**Crystals that contain oxygen: calculated mean nearest-neighbour distance, formation energy and band gap**

The values below are mean nearest-neighbour distance, formation energy and band gap of 10 crystals that contain oxygen, computed with PBEsol as implemented in SIESTA. Values of mean atomic mass follow from each formula and are not outputs of the calculations.

| crystal | mean nearest-neighbour distance (Å) | mean atomic mass (u) | formation energy (eV/atom) | band gap (eV) |
|---|---|---|---|---|
| ZrHf2Si2SnO12 (C2) | 1.770 | 45.3 | -2.729 | 3.6 |
| ScGa3O6 (Cm) | 1.933 | 35.0 | -2.410 | 2.5 |
| WSn3O8 (Immm) | 2.019 | 55.7 | -1.715 | 0.0 |
| Zn3CdO4 (Pm) | 1.987 | 46.6 | -1.416 | 0.4 |
| Li4SO3 (P3m1) | 1.921 | 13.5 | -1.329 | 0.0 |
| InCuO2 (R-3m) | 1.923 | 52.6 | -1.148 | 0.3 |
| ZnCuO2 (R3m) | 1.946 | 40.2 | -0.981 | 0.0 |
| GaCu3O3 (R32) | 1.875 | 44.1 | -0.555 | 0.0 |
| CuPbSO (Pmmm) | 2.299 | 79.7 | -0.349 | 0.0 |
| CdGeCO (P3m1) | 2.038 | 53.3 | 0.418 | 0.0 |

Crystals with a larger mean nearest-neighbour distance mostly have a higher mean atomic mass as well, though not without exception. Against this tendency, ScGa3O6 combines a larger mean nearest-neighbour distance than ZrHf2Si2SnO12 (1.933 Å against 1.770 Å) with a mean atomic mass that is lower (35.0 u against 45.3 u).